Results for point defects in crystals that contain oxygen: gap between filled and empty levels, distance to the site's neighbours and maximum atomic spin moment

This memo reports the gap between filled and empty levels, distance to the site's neighbours and maximum atomic spin moment of 14 point defects in crystals that contain oxygen. All values were calculated with PBEsol using the unnamed plane-wave code.

\begin{tabular}{lrrrrr}
\hline
crystal & crystal structure & defect & gap between filled and empty levels (eV) & mean distance to neighbours (Å) & max. spin moment of an atom (μB) \\
\hline
LuScSi2O7 & C2 & P-doped, cell of 33 atoms & 0.9 & 2.172 & 0.30 \\
ZrO2 & P4\_2/nmc & Rh-doped, cell of 48 atoms & 0.4 & 1.977 & 0.56 \\
MgTa2O6 & Pmn2\_1 & P-doped, cell of 36 atoms & 0.3 & 2.454 & 0.32 \\
Y2Ti2O7 & Fd-3m & F-doped, cell of 44 atoms & 0.2 & 2.137 & 0.20 \\
MgHfTiO5 & Amm2 & Ta-doped, cell of 48 atoms & 0.1 & 1.991 & 0.24 \\
Gd2O3 & Ia-3 & Cl-doped, cell of 40 atoms & 0.1 & 2.677 & 6.77 \\
TiAl2O5 & Cmcm & Zn-doped, cell of 48 atoms & 0.1 & 2.034 & 0.21 \\
ScTaO4 & P2/c & 25\% Hf & 0.0 & 2.083 & 0.12 \\
BaZrO3 & cubic perovskite & Fe-doped, cell of 40 atoms & 0.0 & 1.999 & 3.13 \\
GaInO3 & P6\_3/mmc & As-doped, cell of 30 atoms & 0.0 & 2.474 & 0.29 \\
Ni2SiO4 & spinel & Cu-doped, cell of 28 atoms & 0.0 & 2.079 & 1.59 \\
SrSiO3 & C2/c & Ga-doped, cell of 30 atoms & 0.0 & 1.840 & 0.17 \\
MgO & rock salt & 12.5\% Nb & 0.0 & 2.216 & 1.59 \\
TaAlO4 & Pbcn & W-doped, cell of 48 atoms & 0.0 & 1.976 & 0.36 \\
\hline
\end{tabular}

No clear relation between distance to the site's neighbours and maximum atomic spin moment is apparent in this table. For Ta-doped MgHfTiO5 and Fe-doped BaZrO3, the distance to the site's neighbours differs only slightly (1.991 Å against 1.999 Å), whereas the maximum atomic spin moment differs markedly (0.24 μB against 3.13 μB).